## Computed Fermi velocities across crystals that contain iridium

Using FLEUR with LDA (VWN), we obtained the Fermi velocities of 9 crystals that contain iridium, listed below. We used structures previously relaxed at the PBEsol level. The mean atomic mass is set by the formula, not by the calculations.

| crystal | structure | mean atomic mass (u) | mean Fermi velocity (×10⁵ m/s) |
|---|---|---|---|
| IrRu | P-3m1 | 146.6 | 5.42 |
| NiIr | P-3m1 | 125.5 | 2.79 |
| LiIn2Ir | Heusler | 107.2 | 8.92 |
| IrRuSiGe | P4mm | 98.5 | 4.97 |
| Mn2CoIr | C2/m | 90.3 | 2.78 |
| AlIr | CsCl type | 109.6 | 3.89 |
| IrMo | P-3m1 | 144.1 | 4.85 |
| CoIr | P-3m1 | 125.6 | 3.83 |
| Sc2ZnIr | Heusler | 86.9 | 5.14 |

Here the mean atomic mass and the Fermi velocity appear largely unrelated.